## Calculated values of minimum direct gap and mean nearest-neighbour distance for a set of films that contain caesium

This table collects 16 films that contain caesium. Their minimum direct gap and mean nearest-neighbour distance were calculated with GPAW 26.7.0 at the PBEsol level.

<table>
<tr><th>crystal</th><th>crystal structure</th><th>film</th><th>minimum direct gap (eV)</th><th>mean nearest-neighbour distance (Å)</th></tr>
<tr><td>CsBaI3(010)</td><td>Pnma</td><td>5.2 Å</td><td>4.1</td><td>3.3985</td></tr>
<tr><td>Cs2RbBr3(001)</td><td>–</td><td>10 Å, Cs at the surface</td><td>4.3</td><td>3.4223</td></tr>
<tr><td>Cs2BrCl(11-20)</td><td>R-3m</td><td>7.5 Å</td><td>3.8</td><td>3.4301</td></tr>
<tr><td>CsAgCl2(001)</td><td>–</td><td>14 Å, Ag at the surface</td><td>2.3</td><td>2.7825</td></tr>
<tr><td>CsBiBrF5(11-20)</td><td>–</td><td>8 Å, Br at the surface</td><td>1.9</td><td>2.2201</td></tr>
<tr><td>Cs2Ga2Br3Cl3(110)</td><td>Fmm2</td><td>11.3 Å</td><td>1.0</td><td>2.6419</td></tr>
<tr><td>CsI(110)</td><td>CsCl type</td><td>6.4 Å</td><td>3.5</td><td>3.8243</td></tr>
<tr><td>CsTlCl2(001)</td><td>–</td><td>14 Å, Tl at the surface</td><td>3.4</td><td>3.1086</td></tr>
<tr><td>Cs2PtBr6(110)</td><td>Fm-3m</td><td>7.5 Å</td><td>1.6</td><td>2.7292</td></tr>
<tr><td>Cs2TiCl6(111)</td><td>Fm-3m</td><td>5.9 Å</td><td>2.4</td><td>2.6014</td></tr>
<tr><td>CsCl(001)</td><td>–</td><td>14 Å, Cs at the surface</td><td>4.7</td><td>3.4085</td></tr>
<tr><td>CsF(110)</td><td>rock salt</td><td>12.8 Å</td><td>4.4</td><td>2.8458</td></tr>
<tr><td>CsTlP2S6(100)</td><td>Imm2</td><td>7.1 Å</td><td>1.8</td><td>2.2811</td></tr>
<tr><td>Cs2HfCl6(111)</td><td>Fm-3m</td><td>11.9 Å</td><td>4.2</td><td>2.6992</td></tr>
<tr><td>Cs2O(11-20)</td><td>R-3m</td><td>4.1 Å</td><td>0.9</td><td>2.6143</td></tr>
<tr><td>CsBr(001)</td><td>rock salt</td><td>14.4 Å</td><td>4.3</td><td>3.5634</td></tr>
</table>

At the upper end of the minimum direct gap range is CsCl(001), with 4.7 eV. At the lower end is Cs2O(11-20), with 0.9 eV. There is a general trend in the table for the minimum direct gap to be larger where the mean nearest-neighbour distance is larger. One exception is CsI(110). Its mean nearest-neighbour distance is larger than that of CsF(110) (3.8243 Å against 2.8458 Å), yet its minimum direct gap is smaller (3.5 eV against 4.4 eV). Cs2PtBr6(110) and Cs2HfCl6(111) have nearly the same mean nearest-neighbour distance (2.7292 Å and 2.6992 Å), but their minimum direct gaps clearly differ: 1.6 eV against 4.2 eV.